Below you will find 11 point defects in crystals that contain hafnium. Their distance to the site's neighbours and substitution energy were computed with PBEsol in VASP 6.6.1.

| crystal | crystal structure | defect | mean distance to neighbours (Å) | substitution energy (eV) |
|---|---|---|---|---|
| HfSi2SnO8 | I-4m2 | B-doped, cell of 36 atoms | 1.4940 | 3.8 |
| Ba2HfO4 | I4/mmm | Ta-doped, cell of 35 atoms | 2.0190 | 2.7 |
| Sr3Hf2TaO9 | P4/mmm | N-doped, cell of 30 atoms | 1.9920 | 2.3 |
| HfTa2C3 | I4/mmm | Mo-doped, cell of 30 atoms | 2.2239 | 2.1 |
| ZrHfTi2N4 | I4/mmm | Ta-doped, cell of 32 atoms | 2.1708 | 1.5 |
| Zr3HfO8 | Pmm2 | Ti-doped, cell of 24 atoms | 1.8778 | 1.4 |
| HfN | rock salt | C-doped, cell of 32 atoms | 2.2346 | 1.4 |
| ZrHf | WC type | Ta-doped, cell of 36 atoms | 3.1106 | 0.6 |
| HfTiO4 | C2/m | Zr-doped, cell of 36 atoms | 2.0661 | 0.5 |
| ZrHfAl4C5 | R3m | P-doped, cell of 33 atoms | 2.2974 | 0.1 |
| HfB2 | P6/mmm | Zr-doped, cell of 24 atoms | 2.5082 | 0.0 |

The largest distance to the site's neighbours in the table belongs to Ta-doped ZrHf (3.1106 Å). The smallest distance to the site's neighbours belongs to B-doped HfSi2SnO8 (1.4940 Å). If you compare pairs of crystals, the one with the higher substitution energy mostly has the smaller distance to the site's neighbours. Not every pair follows this. For Mo-doped HfTa2C3 the substitution energy is 2.1 eV and the distance to the site's neighbours is 2.2239 Å. For Ti-doped Zr3HfO8 they are 1.4 eV and 1.8778 Å. So the higher substitution energy here comes with the larger distance to the site's neighbours. The defects are neutral, and their energies are for atoms exchanged with the pure elements.